The mean nearest-neighbour distance and formation energy of crystals that contain vanadium

Collected here are the mean nearest-neighbour distance and formation energy of 11 crystals that contain vanadium, as obtained from PBE calculations in VASP.

```
crystal           mean nearest-neighbour distance (Å)  formation energy (eV/atom)
V3Sb (Pm-3n)                                     2.54                      -0.216
YV6Sn6 (P6/mmm)                                  2.81                      -0.228
Nb2V2MoC5 (R-3m)                                 2.16                      -0.394
V2Se8I (I422)                                    2.49                      -0.455
V3Ir (Pm-3n)                                     2.46                      -0.506
CsV2P2 (I4/mmm)                                  2.64                      -0.533
VMnCoS4 (Imma)                                   2.31                      -0.547
V5C2N3 (R-3m)                                    2.06                      -0.795
Ta2V2CN3 (Fmm2)                                  2.14                      -0.883
Ta3Nb2VN6 (P-6)                                  2.08                      -1.127
Li8VO6 (R-3)                                     1.93                      -2.012
```

Of all the entries, V3Sb reaches the highest formation energy and Li8VO6 the lowest formation energy, at -0.216 eV/atom and -2.012 eV/atom respectively. On the whole, a higher formation energy goes with a larger mean nearest-neighbour distance in this table. Compared with CsV2P2, Nb2V2MoC5 has the higher formation energy (-0.394 eV/atom against -0.533 eV/atom). Even so, its mean nearest-neighbour distance is smaller: 2.16 Å against 2.64 Å.